### Computed transverse speed of sound, elastic constant C44, mean nearest-neighbour distance and band gap for a set of crystals that contain tellurium

The following table gives 13 crystals that contain tellurium together with their transverse speed of sound, elastic constant C44, mean nearest-neighbour distance and band gap, as obtained from HSE06 calculations run in the unnamed plane-wave code.

| crystal | structure | transverse speed of sound (km/s) | C44 (GPa) | mean nearest-neighbour distance (Å) | band gap (eV) |
|---|---|---|---|---|---|
| MgTe | R3m | 1.883 | 11.6 | 2.7981 | 3.30 |
| ZnAl2Te4 | P-42m | 2.144 | 28.0 | 2.6444 | 2.35 |
| MgCdTe2 | P-4m2 | 1.727 | 19.4 | 2.8097 | 2.30 |
| Al2CdTe4 | P-42m | 1.882 | 20.2 | 2.6720 | 2.23 |
| ZnTe | R3m | 2.083 | 20.3 | 2.6601 | 2.17 |
| Mg2Cd3Te5 | I-4m2 | 1.703 | 19.6 | 2.8157 | 2.13 |
| NaZn2AlTe4 | I-42m | 1.747 | 18.1 | 2.6822 | 2.10 |
| Zn2AlAuTe4 | I-42m | 1.949 | 30.9 | 2.6534 | 1.64 |
| Al2HgTe4 | P-42m | 1.789 | 21.0 | 2.6726 | 1.53 |
| CdTe | R3m | 1.607 | 12.4 | 2.8414 | 1.53 |
| Al3CuP2Te2 | P-4m2 | 2.948 | 42.5 | 2.4645 | 1.35 |
| MgTe | rock salt | 2.636 | 32.8 | 2.9647 | 1.08 |
| BeCu3Te4 | P-43m | 1.399 | 13.9 | 2.4518 | 0.00 |

- Al3CuP2Te2 stands out with the highest elastic constant C44 in the table (42.5 GPa), while the lowest elastic constant C44 belongs to MgTe (R3m) (11.6 GPa).
- As a rule, though not without exceptions, the crystals whose transverse speed of sound is higher also have a higher elastic constant C44.
- Look at MgTe (R3m) and Mg2Cd3Te5 to see that the rule is not strict: MgTe (R3m) has a higher transverse speed of sound (1.883 km/s against 1.703 km/s), but a lower elastic constant C44 (11.6 GPa against 19.6 GPa).
- Averaged over the 6 crystals that contain aluminium, the elastic constant C44 is 26.8 GPa. For the remaining crystals the average is 18.6 GPa.